# Data for crystals of three elements: formation energy and volume per atom

The table below lists the formation energy and volume per atom of 16 crystals of three elements, as I calculated them with PBE in VASP. I did not calculate the mean atomic mass. It follows directly from the formula of each crystal.

| crystal | structure | mean atomic mass (u) | formation energy (eV/atom) | volume per atom (Å³) |
|---|---|---|---|---|
| Pt8Si7Ge | Cm | 114 | -0.64 | 15.57 |
| Ag2Si2O5 | P2 | 39 | -1.83 | 15.06 |
| FeNiB | Cm | 42 | -0.25 | 8.96 |
| SiGe4Sn | P3m1 | 73 | 0.06 | 25.18 |
| LuFe10Si2 | Immm | 61 | -0.26 | 12.44 |
| Ni2AuSn | P4/mmm | 108 | -0.10 | 14.95 |
| Mg2Zn3O5 | Cm | 32 | -1.92 | 12.30 |
| Zr4CoPt15 | P4/mmm | 168 | -0.82 | 16.22 |
| CaMgO2 | Imma | 24 | -2.73 | 11.99 |
| InNi3Sn3 | Cm | 92 | -0.20 | 18.38 |
| Nb6Zn6Co | R-3m | 78 | -0.10 | 15.59 |
| Pr5In11Ni6 | Cmmm | 105 | -0.42 | 21.89 |
| Al2In3Sb5 | Imm2 | 101 | -0.13 | 33.79 |
| Dy2VAu2 | P4/mbm | 154 | -0.42 | 23.05 |
| Mg2Ga2O5 | P2_1/m | 30 | -2.23 | 12.32 |
| Ti2Ni3Si | P6_3/mmc | 50 | -0.62 | 12.60 |

Crystals with a higher mean atomic mass mostly have a larger volume per atom as well. I note Pt8Si7Ge and SiGe4Sn as one departure from the rule. The mean atomic mass of Pt8Si7Ge (114 u) is higher than that of SiGe4Sn (73 u), and still its volume per atom, 15.57 Å³, is smaller than 25.18 Å³. Of the crystals listed, Al2In3Sb5 has the largest volume per atom (33.79 Å³) and FeNiB the smallest volume per atom (8.96 Å³).